On the density of states near the Fermi level and Fermi velocity of crystals of space group Cmcm

We calculated the density of states near the Fermi level and Fermi velocity of 9 crystals of space group Cmcm with PBE, using VASP 6.6.1, and the results are given below. The structures had been relaxed beforehand with PBEsol. The mean atomic mass was not a calculated result but followed from the formula.

```
crystal	DOS within 0.2 eV of the Fermi level (states/eV per atom)	mean Fermi velocity (×10⁵ m/s)	mean atomic mass (u)
ZrAg	0.94	3.2	100
WC	0.43	7.1	98
ZrCu	0.93	2.4	77
ZrNi	0.71	3.1	75
ScGe	0.50	4.4	59
CaGa	0.46	5.3	55
ScCu	0.84	2.6	54
NbB	0.23	6.0	52
ScSi	0.52	4.3	37
```

ZrAg had the highest density of states near the Fermi level, 0.94 states/eV per atom, and NbB the lowest, 0.23 states/eV per atom. Crystals with a higher density of states near the Fermi level mostly had a lower Fermi velocity. This did not hold for ZrAg and ScCu. ZrAg had a higher density of states near the Fermi level (0.94 states/eV per atom, against 0.84 states/eV per atom for ScCu), and yet its Fermi velocity was higher: 3.2 ×10⁵ m/s against 2.6 ×10⁵ m/s. Taken as a group, the 3 crystals that contain zirconium averaged 0.86 states/eV per atom in density of states near the Fermi level, the remaining ones 0.50 states/eV per atom.